# Calculated formation energy, density and band gap for crystals of space group Cmc2_1

Each of the 10 crystals of space group Cmc2_1 in this table has its formation energy, density and band gap given, calculated with HSE06 in the unnamed code.

```
crystal	formation energy (eV/atom)	density (g/cm³)	band gap (eV)
Ga3AsN2	-0.34	6.0	2.33
Cu2SiS3	-0.58	3.9	2.50
Ge2N2O	-0.59	4.5	4.45
Zn2GaNO2	-1.20	5.8	2.60
Mg2ZnSe2S	-1.27	3.5	3.49
NbBiO4	-2.12	7.2	3.74
ScTaO4	-3.21	6.3	5.14
YTaO4	-3.33	7.0	5.20
LaTaO4	-3.36	7.8	5.05
BaMgF4	-3.87	4.4	9.16
```

- The formation energy ranges from −3.87 eV/atom for BaMgF4 up to −0.34 eV/atom for Ga3AsN2.
- Crystals with a higher formation energy mostly have a smaller band gap.
- Compare Ge2N2O and Mg2ZnSe2S. The formation energy of Ge2N2O is higher, −0.59 eV/atom against −1.27 eV/atom, but its band gap is larger: 4.45 eV against 3.49 eV.
- Of the crystals here, 3 contain tantalum. The formation energy averages −3.30 eV/atom among them and −1.42 eV/atom among the rest.